The table below lists the formation energy and mean nearest-neighbour distance of 18 crystals that contain gallium, all calculated with SevenNet-0 in SevenNet.

```
crystal,formation energy (eV/atom),mean nearest-neighbour distance (Å)
MgGa2O4 (spinel),-2.166,2.003
Ga2In2SbAs3 (Cm),-0.214,2.590
Ga4N3F3 (C2),-1.080,1.948
GaAlSb2 (C222),0.063,2.847
GaMo4S8 (F-43m),-0.817,2.339
GaInO3 (R32),-1.681,2.056
GaIn2As3 (Cc),-0.261,2.557
LaMgGa (P-6m2),-0.431,2.994
GaIn2N3 (Cc),-0.108,2.038
BaHfGa2O6 (I-42m),-2.355,2.095
GaIn2As3 (I-4m2),-0.256,2.599
ScGaO3 (R-3),-2.691,1.992
GaInAsP (P3m1),-0.292,2.460
Ga2CdS4 (I-4),-0.691,2.345
Sc6Al3GaB2N12 (P31m),-1.186,1.875
AlGa2InAs4 (Cm),-0.346,2.510
Y2AlGaO6 (R-3),-2.996,1.986
Ga3InP4 (R3m),-0.349,2.401
```

- The formation energy and the mean nearest-neighbour distance largely go together in this set: a higher formation energy usually comes with a larger mean nearest-neighbour distance.
- One departure concerns GaIn2N3 and LaMgGa. With −0.108 eV/atom, GaIn2N3 has a higher formation energy than LaMgGa with −0.431 eV/atom, but its mean nearest-neighbour distance is smaller: 2.038 Å compared with 2.994 Å.
- The mean nearest-neighbour distance is largest for LaMgGa (2.994 Å) and smallest for Sc6Al3GaB2N12 (1.875 Å).